This page collects the density and band gap of 9 crystals of space group Cm, as calculated with PBEsol in Quantum ESPRESSO 7.5.

```
crystal        density (g/cm³)  band gap (eV)
Zr4HfV2N7                  8.1            0.0
Ta2Nb2SbAs4P3              8.4            0.0
Y2HfSiO7                   5.2            4.6
Nb2VN3                     7.9            0.0
Mg2ZnCd5O8                 5.8            0.4
ZnAlRe2Mo2                12.5            0.0
Al3GaSb4                   4.6            0.7
In3SbAsP                   5.4            0.0
ZrHf2Ti3N6                 8.9            0.0
```

The density is highest for ZnAlRe2Mo2 and lowest for Al3GaSb4, at 12.5 g/cm³ and 4.6 g/cm³ respectively. The density and the band gap run roughly against each other in this table, in that a higher density usually comes with a smaller band gap. Comparing Y2HfSiO7 and Al3GaSb4 shows an exception. The density is higher for Y2HfSiO7 (5.2 g/cm³) than for Al3GaSb4 (4.6 g/cm³). The band gap, however, is larger for Y2HfSiO7 (4.6 eV) than for Al3GaSb4 (0.7 eV).